The table lists change in volume per atom and distance to the site's neighbours for 9 point defects in crystals that contain silicon. All values were calculated at the PBEsol level with VASP.

```
crystal     crystal structure                                           defect  change in volume (%)  mean distance to neighbours (Å)
WSi2                   I4/mmm                                         5.56% Bi                   3.8                             2.73
NiSi                    P2_13                                         6.25% Au                   3.1                             2.56
Zr2TiPtSi4                 Pm  12.5% As, −2% biaxial strain in the (001) plane                   2.2                             2.80
PdPtSi2                Pmn2_1                                           25% Ga                   1.2                             2.62
WMoSi4                     P2                       Nb-doped, cell of 36 atoms                   0.6                             2.63
Si3Sn                    P2/m                                          4.17% P                  -0.5                             2.47
HfSiC2                   P3m1                                          6.25% N                  -0.6                             2.00
SiC                       R3m                                            20% N                  -1.4                             1.87
Si7Sn9                     Cm                                         5.56% Ga                  -1.5                             2.46
```

The change in volume per atom ranges from -1.5 % for Si7Sn9 with 5.56% Ga to 3.8 % for WSi2 with 5.56% Bi. On the whole, the change in volume per atom is larger in crystals whose distance to the site's neighbours is larger. Nb-doped WMoSi4 breaks the pattern when set beside NiSi with 6.25% Au. Its distance to the site's neighbours is larger (2.63 Å against 2.56 Å). Its change in volume per atom, however, is smaller (0.6 % against 3.1 %).